For each of 16 crystals of three elements, we calculated the volume per atom and bulk modulus with PET-OMat-S, using UPET.

| crystal | structure | volume per atom (Å³) | bulk modulus (GPa) |
|---|---|---|---|
| SiGeC14 | Imm2 | 7.11 | 308.4 |
| Co3NiB2 | Fmm2 | 8.66 | 260.4 |
| TaFeO4 | P2_1/c | 11.52 | 192.2 |
| V2SiN | P4/mmm | 11.85 | 183.8 |
| Ga5C3N | P6_3mc | 12.54 | 128.0 |
| Ga3InN4 | P3m1 | 12.81 | 146.8 |
| YScN2 | C2/m | 13.18 | 167.9 |
| Co4RuSi10 | C2/m | 13.20 | 156.9 |
| CoIrSi2 | Pmn2_1 | 13.22 | 195.8 |
| TaGaC2 | P6_3mc | 13.58 | 151.9 |
| MoSiGe | Pmn2_1 | 15.16 | 165.3 |
| NbPt2Si3 | Pmc2_1 | 15.60 | 164.1 |
| Ag3Au2Pt | C2 | 17.32 | 125.7 |
| AgAu3Pt | P1 | 17.34 | 141.7 |
| Mg3Fe3As4 | P-43m | 18.52 | 60.1 |
| Li3SbSe3 | R-3 | 23.42 | 23.9 |

- Of all the crystals in the table, SiGeC14 has the highest bulk modulus (308.4 GPa) and Li3SbSe3 has the lowest bulk modulus (23.9 GPa).
- On the whole, the higher the bulk modulus, the smaller the volume per atom.
- MoSiGe goes against the trend when set beside Ga5C3N. Its bulk modulus is higher, 165.3 GPa against 128.0 GPa, while its volume per atom is larger, 15.16 Å³ against 12.54 Å³.
- Likewise, CoIrSi2 has a higher bulk modulus than Ga3InN4 (195.8 GPa and 146.8 GPa), and yet the volume per atom is larger for CoIrSi2, with 13.22 Å³ as opposed to 12.81 Å³ for Ga3InN4.